**Poisson's ratio, volume per atom and longitudinal speed of sound for crystals of space group C222_1: calculated values**

For 6 crystals of space group C222_1, we calculated Poisson's ratio, volume per atom and longitudinal speed of sound with SevenNet-0 as implemented in SevenNet 0.13.0, and the results are collected below.

```
crystal    Poisson's ratio  volume per atom (Å³)  longitudinal speed of sound (km/s)
AlGa2As3             0.296                23.697                                4.66
NaLiAl2O4            0.279                11.941                                7.26
TiSiO4               0.002                19.477                                4.72
AlGaIn3P5            0.304                23.976                                4.97
In3As2P              0.314                28.342                                3.76
Na2ZnGeO4            0.342                14.117                                5.09
```

Looking at the volume per atom, In3As2P sits at the top with 28.342 Å³, while NaLiAl2O4 is at the bottom with 11.941 Å³. For most of these crystals, a larger volume per atom goes along with a lower longitudinal speed of sound. The tendency does not hold for AlGaIn3P5 and AlGa2As3. The volume per atom is 23.976 Å³ for AlGaIn3P5 and 23.697 Å³ for AlGa2As3, while the longitudinal speed of sound is 4.97 km/s and 4.66 km/s respectively, so the longitudinal speed of sound of AlGaIn3P5 is higher. Averaged over the 3 crystals that contain oxygen, the volume per atom is 15.178 Å³, compared with 25.338 Å³ for the rest.